Calculated band gap, effective electron mass and maximum zone-centre phonon frequency without LO shift of crystals that contain potassium

This table gives calculated values of the band gap, effective electron mass and maximum zone-centre phonon frequency without LO shift for 19 crystals that contain potassium, with every calculation done in the unnamed code at the PBEsol level.

\begin{tabular}{lrrrr}
\hline
crystal & structure & band gap (eV) & electron mass (mₑ) & max. phonon at Γ, no LO shift (cm⁻¹) \\
\hline
KInSe2 & R-3m & 1.126 & 0.1 & 188.82 \\
CsKPb2I6 & P4/mmm & 1.201 & 0.2 & 120.19 \\
K5AgTe3 & P-62m & 1.182 & 0.2 & 146.46 \\
K5AgSe3 & P-62m & 1.046 & 0.3 & 173.03 \\
K2Na3I5 & I4/mmm & 3.534 & 0.3 & 163.12 \\
K5AgS3 & P-62m & 1.146 & 0.3 & 259.18 \\
RbKAl2Br8 & Cmmm & 2.228 & 0.3 & 324.03 \\
KAsO2 & R-3m & 0.475 & 0.4 & 438.81 \\
K3Ta2NbO9 & P4/mmm & 1.592 & 0.4 & 827.21 \\
K4BrCl3 & R-3m & 4.546 & 0.4 & 187.50 \\
K2Na3Cl5 & I4/mmm & 4.815 & 0.4 & 230.65 \\
KNa2AsO4 & I-42m & 3.634 & 0.4 & 770.39 \\
RbKAl2Cl8 & Cmmm & 3.629 & 0.5 & 400.48 \\
RbKAl2F8 & Cmmm & 7.042 & 0.5 & 652.88 \\
KLi2AsO4 & I-42m & 4.193 & 0.5 & 770.79 \\
KNbO3 & R3m & 2.172 & 0.7 & 568.33 \\
KLaHf2O6 & Amm2 & 3.513 & 0.7 & 769.96 \\
KNa2AuO2 & I4mm & 2.011 & 1.0 & 585.08 \\
KLaTi2O6 & I-42m & 1.977 & 1.0 & 801.23 \\
\hline
\end{tabular}

In most cases, the crystals with a larger effective electron mass are also the ones whose maximum zone-centre phonon frequency without LO shift is higher, so the two properties tend to rise together. One exception can be seen when comparing KNbO3 with K3Ta2NbO9. Although KNbO3 has the larger effective electron mass (0.7 mₑ against 0.4 mₑ), its maximum zone-centre phonon frequency without LO shift of 568.33 cm⁻¹ is lower than that of K3Ta2NbO9, which is 827.21 cm⁻¹.